Table of ionisation energy, minimum direct gap and electron affinity for films with (11-20) faces

The following 7 films with (11-20) faces were calculated with PBE+D3, using CP2K. For each crystal the table shows the ionisation energy, minimum direct gap and electron affinity. We took the structures as relaxed with r2SCAN and did not relax them again.

| crystal | crystal structure | film | ionisation energy (eV) | minimum direct gap (eV) | electron affinity (eV) |
|---|---|---|---|---|---|
| SrZn2N2(11-20) | P-3m1 | 3.6 Å | 3.1 | 0.467 | 2.625 |
| AlSb(11-20) | wurtzite | 6.5 Å | 5.0 | 0.993 | 4.407 |
| Si2GeSn(11-20) | R3m | 10.3 Å, H-capped | 4.5 | 1.191 | 3.465 |
| KHgAs(11-20) | P6_3/mmc | 4.5 Å | 2.7 | 1.023 | 1.633 |
| ZnHgTeSe(11-20) | R3m | 6.5 Å | 5.3 | 1.014 | 4.252 |
| Al2InSb3(11-20) | P3m1 | 8.9 Å | 4.8 | 1.183 | 3.953 |
| MgZnO2(11-20) | R-3m | 7.5 Å | 4.8 | 0.818 | 4.059 |

Crystals with a larger electron affinity mostly have a higher ionisation energy as well, though this is a tendency and not a strict rule. Compare AlSb(11-20) with ZnHgTeSe(11-20). Although AlSb(11-20) has the larger electron affinity (4.407 eV versus 4.252 eV), its ionisation energy of 5.0 eV is lower than the 5.3 eV of ZnHgTeSe(11-20). The ionisation energy ranges from 2.7 eV for KHgAs(11-20) to 5.3 eV for ZnHgTeSe(11-20).